Table of ionisation energy, band gap and electron affinity for films that contain oxygen

For 6 films that contain oxygen, the ionisation energy, band gap and electron affinity listed here were obtained from calculations with TPSS, carried out in VASP. Before these calculations, the structures were relaxed with a different method, r2SCAN.

```
crystal,crystal structure,film,ionisation energy (eV),band gap (eV),electron affinity (eV)
Cs2O(11-20),R-3m,14.4 Å,2.059,0.99,1.1
GeSnO4(010),Cmmm,6.6 Å,7.706,1.59,6.1
ThSO(100),P4/nmm,3.9 Å,6.556,3.47,3.1
TaNO(001),P2_1/c,10.3 Å,6.896,1.98,4.9
CuBiSeO(100),P4/nmm,3.9 Å,3.768,0.47,3.3
SiO2(001),C2/c,10.3 Å,6.723,2.24,4.5
```

The ionisation energy generally increases with the electron affinity. Where the electron affinity is larger, the ionisation energy is for the most part higher too. An exception is found in CuBiSeO(100) and ThSO(100). The electron affinity of CuBiSeO(100) is larger (3.3 eV against 3.1 eV), but its ionisation energy, at 3.768 eV, is lower than that of ThSO(100), at 6.556 eV. The largest electron affinity in the table belongs to GeSnO4(010) (6.1 eV). The smallest is that of Cs2O(11-20) (1.1 eV).